## Computed maximum shift of a host atom and defect formation energy across point defects in crystals that contain sulfur

The table below lists the maximum shift of a host atom and defect formation energy of 14 point defects in crystals that contain sulfur, calculated with PBEsol in VASP.

```
crystal     crystal structure                                            defect  max. shift of a host atom (Å)  defect formation energy (eV)
V2SiS2N2                P-6m2                 Si interstitial, cell of 29 atoms                           0.53                           7.2
ReTeS                   F-43m                Re-on-S antisite, cell of 24 atoms                           0.18                           5.3
ZnS                       R3m        Zn vacancy (site 6 of 7), cell of 41 atoms                           0.12                           4.1
CdS               zinc blende                      Cd vacancy, cell of 31 atoms                           0.14                           2.8
AlInS3               P6_3/mmc                 In interstitial, cell of 31 atoms                           1.25                           2.2
AlGaIn2S6                  R3         S vacancy (site 2 of 2), cell of 29 atoms                           1.26                           1.9
NbS                 NiAs type                       S vacancy, cell of 35 atoms                           0.06                           0.7
As2S3                       –  S vacancy (site 1 of 6), sheet, cell of 19 atoms                           1.16                           0.6
Cd2TeS                    R3m  Te-on-S antisite (site 1 of 2), cell of 32 atoms                           0.33                           0.4
ZnCd5Se4S2               P3m1  Se-on-S antisite (site 1 of 2), cell of 36 atoms                           0.10                           0.1
ZnCo2S4                spinel                  F interstitial, cell of 29 atoms                           0.71                           0.1
ZnCdSeS                Pmc2_1                S-on-Se antisite, cell of 32 atoms                           0.10                          −0.2
Pb2TeS                   R-3m                 Li interstitial, cell of 29 atoms                           0.28                          −0.3
Na2Be3S4                P-6m2                  O interstitial, cell of 28 atoms                           0.98                          −2.4
```

In this set, knowing the defect formation energy of a crystal says little about its maximum shift of a host atom. Averaged over the 4 crystals that contain cadmium, the maximum shift of a host atom is 0.17 Å, against 0.65 Å for the rest. The largest maximum shift of a host atom in the table belongs to the S vacancy in AlGaIn2S6 (1.26 Å), the smallest to the S vacancy in NbS (0.06 Å). All defects are taken as neutral. Their energies refer to atoms exchanged with the pure elements.